Computed mean nearest-neighbour distance and lattice parameter b for a set of crystals of space group Immm that contain carbon

Calculated values (SevenNet-0, SevenNet) of the mean nearest-neighbour distance and lattice parameter b are tabulated for 12 crystals of space group Immm that contain carbon. The mean atomic mass is not a calculated result. It follows from the formula.

| crystal | mean nearest-neighbour distance (Å) | mean atomic mass (u) | b (Å) |
|---|---|---|---|
| Hf3C2N | 2.295 | 95.6 | 4.610 |
| Ta2VC3 | 2.179 | 74.8 | 4.377 |
| Hf2TiC3 | 2.260 | 73.5 | 4.565 |
| Hf2Nb3CN4 | 2.230 | 70.4 | 4.492 |
| Zr2HfC3 | 2.344 | 66.2 | 4.699 |
| Zr2Nb3CN4 | 2.232 | 52.9 | 4.519 |
| Sc3IrC4 | 1.891 | 46.9 | 4.449 |
| Ti2Nb3CN4 | 2.164 | 44.2 | 4.400 |
| Ti2NbC3 | 2.176 | 37.4 | 4.394 |
| Ti5CN4 | 2.126 | 30.7 | 4.270 |
| Sc3NiC4 | 1.872 | 30.2 | 4.379 |
| Sc3FeC4 | 1.874 | 29.8 | 4.351 |

The lattice parameter b ranges from 4.270 Å for Ti5CN4 to 4.699 Å for Zr2HfC3. A tendency is seen for the mean nearest-neighbour distance to be larger in crystals whose lattice parameter b is larger. Sc3IrC4 and Ta2VC3 run against this. Sc3IrC4 has the larger lattice parameter b (4.449 Å against 4.377 Å), but its mean nearest-neighbour distance, 1.891 Å, is smaller than the 2.179 Å of Ta2VC3. No steady trend in the lattice parameter b is found along Ti2Nb3CN4 4.400 Å, Zr2Nb3CN4 4.519 Å, Hf2Nb3CN4 4.492 Å, although only one element changes, down its group. Split by whether they contain hafnium, the crystals give mean lattice parameters b of 4.591 Å (4 crystals) and 4.392 Å (the rest).